## Formation energy, mean nearest-neighbour distance and density: results for crystals that contain barium

The table below lists formation energy, mean nearest-neighbour distance and density for 16 crystals that contain barium, calculated with PBEsol in VASP.

```
crystal        structure  formation energy (eV/atom)  mean nearest-neighbour distance (Å)  density (g/cm³)
BaCaMg4As4          P2/m                     -0.9333                               2.7554              3.8
BaMg2As2           P-3m1                     -0.9564                               2.8224              4.2
BaSi2             P4_132                     -0.4337                               2.7346              4.3
BaSc2ZrO6         P2_1/c                     -3.2770                               2.0425              4.5
Ba2MgInSiGe           Cm                     -0.4090                               2.9496              4.7
Ba4As2O           I4/mmm                     -1.5008                               2.8892              5.2
BaHfS3            I4/mcm                     -1.9103                               2.6240              5.8
Ba2PbP2           Cmc2_1                     -0.7688                               2.9033              5.8
BaZr2SnO6         P4/mmm                     -2.9046                               2.2460              6.2
Ba2HfTiSe6         P-3m1                     -1.5625                               2.7603              6.2
BaSrNiAsO6         F-43m                     -1.8604                               2.0690              6.5
Ba2CaNb4PbO12     I4/mmm                     -2.7487                               2.1784              6.8
BaCaCoWO6          F-43m                     -2.3520                               2.1088              7.0
BaZr2PbO6           P4mm                     -2.9775                               2.1897              7.1
Ba2ScTaO6           Amm2                     -3.2712                               2.1493              7.2
Ba2TaBiO6           Amm2                     -2.5024                               2.1476              7.6
```

Of all entries, Ba2MgInSiGe shows the largest mean nearest-neighbour distance and BaSc2ZrO6 the smallest: 2.9496 Å against 2.0425 Å. The table shows a tendency for mean nearest-neighbour distance to be larger where formation energy is higher. The tendency does not hold for BaSrNiAsO6 and BaZr2SnO6. With formation energy values of -1.8604 eV/atom and -2.9046 eV/atom, the mean nearest-neighbour distance of BaSrNiAsO6 is smaller: 2.0690 Å against 2.2460 Å. Another exception: BaSi2 has a higher formation energy than Ba4As2O (-0.4337 eV/atom versus -1.5008 eV/atom), while its mean nearest-neighbour distance is smaller (2.7346 Å versus 2.8892 Å).

These calculations do not show whether all of these crystals can be made. Some exist only on paper.